## Change in volume per atom and maximum gap near the Fermi level for a set of point defects in crystals that contain nitrogen

The following table covers 13 point defects in crystals that contain nitrogen. The change in volume per atom and maximum gap near the Fermi level given there were calculated in VASP 6.6.1 with PBEsol.

\begin{tabular}{lrrrr}
\hline
crystal & crystal structure & defect & change in volume (\%) & max. gap near the Fermi level (eV) \\
\hline
Sc3InN4 & C2/m & 12.5\% C & 1.360 & 0.32 \\
Sc4InN5 & R-3m & 6.67\% Si & 4.377 & 0.36 \\
Y4AlInN6 & P3m1 & 5.56\% C & 0.605 & 0.57 \\
InAlN2 & P3m1 & 11.1\% Zn & -2.122 & 0.60 \\
Ge2SnN4 & P2\_1/m & Sb-doped, cell of 42 atoms & 1.976 & 0.87 \\
B6P5N & Cm & Ge-doped, cell of 48 atoms & 2.441 & 0.92 \\
Ga3InN4 & Pm & 16.7\% Si & -1.014 & 1.01 \\
Sc2InN3 & Immm & O-doped, +2.4\% biaxial strain in the (001) plane, cell of 30 atoms & 0.180 & 1.22 \\
Ga3AlN4 & P3m1 & Se-doped, cell of 32 atoms & 5.496 & 1.31 \\
Sc2AlGa3N6 & P3m1 & 16.7\% Ca & 1.689 & 1.44 \\
ScGaInN3 & P3m1 & 3.7\% O & 0.444 & 1.61 \\
GaAl3N4 & Pm & C-doped, cell of 32 atoms & 0.978 & 3.00 \\
Al5GaN6 & R3 & 4.17\% C & 0.742 & 3.06 \\
\hline
\end{tabular}

At 3.06 eV, the maximum gap near the Fermi level of Al5GaN6 with 4.17% C is the largest in the table. That of Sc3InN4 with 12.5% C, at 0.32 eV, is the smallest. There is no evident connection between the maximum gap near the Fermi level and the change in volume per atom among these crystals.